Calculated density of states near the Fermi level, net spin moment per atom and degree of spin polarisation near the Fermi level of crystals that contain copper

Using Quantum ESPRESSO at the LDA level, the density of states near the Fermi level, net spin moment per atom and degree of spin polarisation near the Fermi level were obtained for 16 crystals that contain copper. They are listed below. The crystal structures had previously been relaxed with PBE.

```
crystal                DOS within 0.2 eV of the Fermi level (states/eV per atom)  net moment per atom (μB)  degree of spin polarisation (%)
Co2NiCu (P-6m2)                                                              1.0                      1.01                               66
Al2CoCu (P4/mmm)                                                             0.5                      0.04                                2
CuSO4 (F-43m)                                                                1.0                      0.17                               99
CoCuGe2O6 (R3)                                                               0.8                      0.40                              100
Al2Co2Cu (I4/mmm)                                                            0.8                      0.47                               55
CsCuCl3 (P6_3/mmc)                                                           0.9                      0.20                               86
MnCuSe2 (R-3m)                                                               0.3                      1.00                               71
Ni2CuPt (P-6m2)                                                              1.5                      0.33                               69
MnCuTe2 (R-3m)                                                               0.4                      1.00                               28
Co2Cu2Ag (R3m)                                                               1.0                      0.67                               69
NaCoCuS2 (P3m1)                                                              0.8                      0.49                               49
AlCoCu (half-Heusler)                                                        1.0                      0.17                               35
NiCuPt2 (P-6m2)                                                              1.4                      0.27                               66
NiCuRh (P3m1)                                                                1.3                      0.36                               31
CoNiCu (P3m1)                                                                1.1                      0.74                               69
NaNiCuS2 (P3m1)                                                              0.9                      0.16                               14
```

Of all the entries, CoCuGe2O6 has the highest degree of spin polarisation near the Fermi level, at 100 %. The lowest is that of Al2CoCu, at 2 %. Across this table, the degree of spin polarisation near the Fermi level gives no clear guide to the net spin moment per atom. The 3 crystals that contain aluminium have a mean degree of spin polarisation near the Fermi level of 31 %. The others average 63 %.